The following table contains the effective hole mass, formation energy and minimum optical phonon frequency of 16 crystals of three elements. All values are calculated, using PBEsol in Quantum ESPRESSO.

| crystal | structure | hole mass (mₑ) | formation energy (eV/atom) | min. optical phonon at Γ (cm⁻¹) |
|---|---|---|---|---|
| ZrSiO4 | I4_1/amd | 2.4 | -3.25 | 128.34 |
| YNbO4 | Cmmm | 2.3 | -3.11 | -180.21 |
| LiBiO3 | R3c | 2.0 | -1.24 | 152.48 |
| Cs2BrCl | Heusler | 1.2 | -1.96 | 58.74 |
| Cs3RbI4 | Im-3m | 1.0 | -1.69 | 25.31 |
| Ba2AuN | R3m | 0.9 | -0.55 | 54.66 |
| CaGeN2 | R-3m | 0.8 | -0.26 | 125.66 |
| KLaS2 | R-3m | 0.8 | -1.93 | 95.44 |
| Mg4CdS5 | I-4m2 | 0.7 | -1.26 | 53.88 |
| BaCa2S3 | P-3m1 | 0.5 | -2.16 | 87.15 |
| YAl3N4 | Pm-3m | 0.4 | -1.06 | -188.12 |
| ZnIn2S4 | I-4 | 0.4 | -0.65 | 80.79 |
| CaZn2N2 | P-3m1 | 0.3 | -0.50 | 152.22 |
| MgZn5Se6 | Pmm2 | 0.3 | -0.75 | 41.52 |
| MgHgS2 | R3m | 0.3 | -0.79 | 42.97 |
| CdSiAs2 | I-42d | 0.1 | -0.09 | 47.14 |

The minimum optical phonon frequency and the effective hole mass do not appear to be related in any clear way here. The mean minimum optical phonon frequency is 121.68 cm⁻¹ among the 3 crystals that contain calcium and 31.76 cm⁻¹ among those that do not.

Any negative frequency in the phonon table corresponds to an imaginary frequency and signals that the structure, as currently arranged, is not stable.